This table holds calculated maximum atomic spin moment, formation energy and mean nearest-neighbour distance for 8 crystals that contain palladium. The method was PBEsol, run in GPAW 26.7.0.

<table>
<tr><th>crystal</th><th>max. spin moment of an atom (μB)</th><th>formation energy (eV/atom)</th><th>mean nearest-neighbour distance (Å)</th></tr>
<tr><td>Ni3Pd2 (Immm)</td><td>0.79</td><td>0.0502</td><td>2.4664</td></tr>
<tr><td>FePdB2 (Amm2)</td><td>1.36</td><td>-0.1614</td><td>1.9898</td></tr>
<tr><td>CoPd (P4/mmm)</td><td>1.89</td><td>0.0850</td><td>2.6178</td></tr>
<tr><td>MnFe6Pd (P4/mmm)</td><td>2.44</td><td>0.1155</td><td>2.4631</td></tr>
<tr><td>Fe2CoPd (Pmmm)</td><td>2.74</td><td>0.0362</td><td>2.5010</td></tr>
<tr><td>MnPd2Ge (Heusler)</td><td>3.66</td><td>-0.2910</td><td>2.6526</td></tr>
<tr><td>MnPd7 (Cmmm)</td><td>3.70</td><td>-0.0883</td><td>2.7076</td></tr>
<tr><td>MnPd3 (Cu3Au type)</td><td>3.72</td><td>-0.1694</td><td>2.7282</td></tr>
</table>

Of all the crystals here, MnPd3 has the largest mean nearest-neighbour distance: 2.7282 Å. At the other end sits FePdB2, with 1.9898 Å. Here mean nearest-neighbour distance and maximum atomic spin moment mostly rise together. A larger mean nearest-neighbour distance usually comes with a larger maximum atomic spin moment.

Compare Ni3Pd2 and FePdB2. Ni3Pd2 has the larger mean nearest-neighbour distance, 2.4664 Å against 1.9898 Å. But its maximum atomic spin moment, 0.79 μB, is smaller than the 1.36 μB of FePdB2. With 2.4664 Å and 2.4631 Å, Ni3Pd2 and MnFe6Pd are nearly level in mean nearest-neighbour distance. In maximum atomic spin moment they differ clearly: 0.79 μB against 2.44 μB.